### Calculated density and maximum atomic spin moment for crystals that contain iron

The table below lists the density and maximum atomic spin moment of 9 crystals that contain iron, calculated with LDA in VASP 6.6.1.

```
crystal,structure,density (g/cm³),max. spin moment of an atom (μB)
Fe3Ni2Au3,P2/m,14.04,2.596
Fe3CoNiPt,P3m1,11.81,2.459
FeRh,Cmmm,10.59,2.522
Fe3Pd,R-3m,9.51,2.561
MnFe2CoNi8,Pmmm,9.35,2.901
Fe2As,P4/nmm,8.75,1.694
LuFe2B2C,I4/mmm,8.71,1.458
TiIn2FeO6,P-6m2,6.35,2.069
LiFeF3,Cmc2_1,4.08,3.542
```

The maximum atomic spin moment ranged from 1.458 μB for LuFe2B2C to 3.542 μB for LiFeF3. The density did not follow the maximum atomic spin moment in any clear way here. A similar maximum atomic spin moment did not mean a similar density: Fe3Ni2Au3 had 2.596 μB and 14.04 g/cm³, Fe3Pd had 2.561 μB and 9.51 g/cm³. LDA usually gives volumes slightly smaller than measured, and so densities slightly too high.